This table brings together 10 crystals that contain germanium and their maximum zone-centre phonon frequency without LO shift, density and volume per atom. The numbers come from MACE-MPA-0 calculations run in MACE 0.3.16.

```
crystal,structure,"max. phonon at Γ, no LO shift (cm⁻¹)",density (g/cm³),volume per atom (Å³)
Zr4Hf3Ge,Pmm2,129.80,9.3,21.795
CoNi2IrGe4,Pm,253.29,9.6,14.217
Co4GeSn,P-6m2,289.77,9.3,12.709
Pt2SiGe,P2_1/c,353.74,12.7,16.037
Ni5PtSi4Ge2,Pm,365.84,8.2,12.634
Co3PdSiGe,Pmma,394.60,8.6,12.309
Hf2GeO6,Immm,640.81,9.4,10.345
ZrWGe2O8,Cmm2,720.48,6.8,11.230
TiNi4GeO8,F-43m,730.26,5.4,10.524
TiNbSiGeO8,I-4m2,917.96,4.7,10.861
```

As a rule of thumb, the maximum zone-centre phonon frequency without LO shift tends to be lower where the volume per atom is larger. There are exceptions. Not all crystals follow this pattern. The volume per atom is larger for TiNbSiGeO8 (10.861 Å³) than for Hf2GeO6 (10.345 Å³), whereas the maximum zone-centre phonon frequency without LO shift of TiNbSiGeO8 (917.96 cm⁻¹) is higher than that of Hf2GeO6 (640.81 cm⁻¹). The 4 crystals that contain oxygen have a mean maximum zone-centre phonon frequency without LO shift of 752.38 cm⁻¹. The others average 297.84 cm⁻¹. Not all of these crystals are known to be makeable. Calculations like these cannot show that, and some of the crystals exist only on paper.